The distance to the site's neighbours, density of states near the Fermi level and change in volume per atom listed here for 11 point defects in crystals that contain molybdenum are calculated values (PBE, Quantum ESPRESSO).

```
crystal	crystal structure	defect	mean distance to neighbours (Å)	DOS within 0.4 eV of the Fermi level (states/eV per atom)	change in volume (%)
Ta2NbMo4	Fmm2	25% W	2.97	0.656	0.2
HfTiMo2Si4	Pmm2	25% Ge	2.89	0.625	1.8
Au3Pt3Mo2	P4mm	16.7% Zn	2.85	1.460	-1.1
Mo	bcc	6.25% Pb	2.84	0.664	2.8
Ti3CoRuMo	P4mm	16.7% Ta, +0.5% biaxial strain in the (001) plane	2.72	0.742	0.5
W2MoSi6	Immm	Ge-doped, cell of 27 atoms	2.66	0.142	0.7
Mo3PC2	R32	Te-doped, cell of 24 atoms	2.57	0.392	7.0
WMoN2	P3m1	25% S, −1.6% biaxial strain in the (0001) plane	2.52	0.532	8.0
MoP	WC type	25% S	2.46	0.410	0.1
TiMoN2	P-6m2	25% C, +0.8% biaxial strain in the (0001) plane	2.17	0.457	0.3
W3MoB8	P3m1	3.12% O	2.06	0.307	0.8
```

A higher density of states near the Fermi level generally goes with a larger distance to the site's neighbours here, though not in every case. Not every pair fits. Although the density of states near the Fermi level of TiMoN2 with 25% C is higher than that of Ge-doped W2MoSi6 (0.457 states/eV per atom, 0.142 states/eV per atom), its distance to the site's neighbours, 2.17 Å, is smaller than the 2.66 Å of Ge-doped W2MoSi6. The same deviation occurs for Ti3CoRuMo with 16.7% Ta and HfTiMo2Si4 with 25% Ge. With 0.742 states/eV per atom against 0.625 states/eV per atom, Ti3CoRuMo with 16.7% Ta has the higher density of states near the Fermi level, yet its distance to the site's neighbours of 2.72 Å is smaller than the 2.89 Å of HfTiMo2Si4 with 25% Ge. Mean distance to the site's neighbours: 2.41 Å for the 3 crystals that contain tungsten, 2.68 Å for the remaining ones. Of all entries, Ta2NbMo4 with 25% W reaches the largest distance to the site's neighbours, 2.97 Å, while W3MoB8 with 3.12% O has the smallest distance to the site's neighbours, 2.06 Å.